This table gives 7 point defects in crystals that contain nitrogen with their maximum atomic spin moment and maximum gap near the Fermi level, calculated in GPAW 26.7.0 with PBEsol+D3. Structures were relaxed beforehand with PBEsol.

\begin{tabular}{lrrrr}
\hline
crystal & crystal structure & defect & max. spin moment of an atom (μB) & max. gap near the Fermi level (eV) \\
\hline
Al2Ga3InN6 & Cm & Al vacancy (site 2 of 2), cell of 35 atoms & 0.24 & 1.195 \\
GaAlN2 & P-4m2 & Ga vacancy, cell of 31 atoms & 0.22 & 2.168 \\
Si5GeN8 & Pm & C-doped, cell of 28 atoms & 0.22 & 2.937 \\
MgGeN2 & R3m & N interstitial, cell of 29 atoms & 0.14 & 0.342 \\
ZnSiN2 & R3m & N vacancy (next to 1 Si), cell of 27 atoms & 0.14 & 1.127 \\
GaAl3N4 & P-43m & Pb-doped, cell of 32 atoms & 0.12 & 1.940 \\
AlBN2 & P-4m2 & Al vacancy, cell of 63 atoms & 0.09 & 2.347 \\
\hline
\end{tabular}

The largest maximum gap near the Fermi level belongs to C-doped Si5GeN8 (2.937 eV), the smallest maximum gap near the Fermi level to the N interstitial in MgGeN2 (0.342 eV). In this set, maximum gap near the Fermi level does not follow maximum atomic spin moment in any clear way.